Listed are 6 sheets that contain sulfur and their maximum atomic spin moment, layer spacing and energy above the bulk. The calculations used rVV10 and were carried out in the unnamed code.

| crystal | max. spin moment of an atom (μB) | layer spacing (Å) | energy above the bulk (J/m²) |
|---|---|---|---|
| PtMoSeS3 | 0.0 | 6.3271 | 0.437 |
| NiPS4 | 0.6 | 5.9358 | 0.404 |
| VSnS4 | 0.7 | 5.6358 | 0.356 |
| CoC2S2N2 | 0.8 | 5.7328 | 0.320 |
| CrCoS2Br2 | 2.6 | 7.9030 | 0.352 |
| MnPS3 | 4.3 | 6.4853 | 0.341 |

At one end of the maximum atomic spin moment column stands MnPS3 with 4.3 μB. At the other end stands PtMoSeS3 with 0.0 μB. As a rule here, the maximum atomic spin moment is smaller in crystals whose energy above the bulk is higher. Compare CrCoS2Br2 with CoC2S2N2. With 0.352 J/m² against 0.320 J/m², CrCoS2Br2 has the higher energy above the bulk. Its maximum atomic spin moment, however, is larger, at 2.6 μB against 0.8 μB.